This table contains calculated density, formation energy and mean nearest-neighbour distance for 12 crystals that contain gold. Method: PET-OMAD-S. Program: UPET 0.3.1.

```
crystal                density (g/cm³)  formation energy (eV/atom)  mean nearest-neighbour distance (Å)
AuB3P3 (Pm)                      4.706                        0.19                                 1.85
AgAuHgSiS4 (I-4)                 6.368                       -0.28                                 2.29
AuAsS (Pnma)                     7.509                        0.07                                 2.34
CsAu3IN (P3m1)                   7.541                        0.10                                 2.41
MgAu2SnSe4 (C2/m)                7.656                       -0.33                                 2.63
CuAu3Sn2 (Immm)                 13.153                       -0.12                                 2.72
ZrInAu (half-Heusler)           10.118                       -0.52                                 2.78
BaGa2Au3 (P-3m1)                11.062                       -0.47                                 2.79
AgAu2 (Immm)                    16.489                       -0.04                                 2.84
AgAuSn8 (P2/c)                   8.396                       -0.06                                 2.85
In3Ag3AuSb (Pmm2)                9.764                       -0.01                                 2.87
InAu3 (Cu3Au type)              16.329                       -0.10                                 2.94
```

- A larger mean nearest-neighbour distance mostly goes with a higher density in this set.
- Against the trend, AgAuSn8, although its mean nearest-neighbour distance (2.85 Å) is larger than that of CuAu3Sn2 (2.72 Å), has a density of 8.396 g/cm³, which is lower than the 13.153 g/cm³ of CuAu3Sn2.
- In3Ag3AuSb and BaGa2Au3 also depart from the tendency. In3Ag3AuSb has the larger mean nearest-neighbour distance (2.87 Å vs. 2.79 Å) but the lower density (9.764 g/cm³ vs. 11.062 g/cm³).
- Of all entries, AgAu2 has the highest density, 16.489 g/cm³, and AuB3P3 the lowest density, 4.706 g/cm³.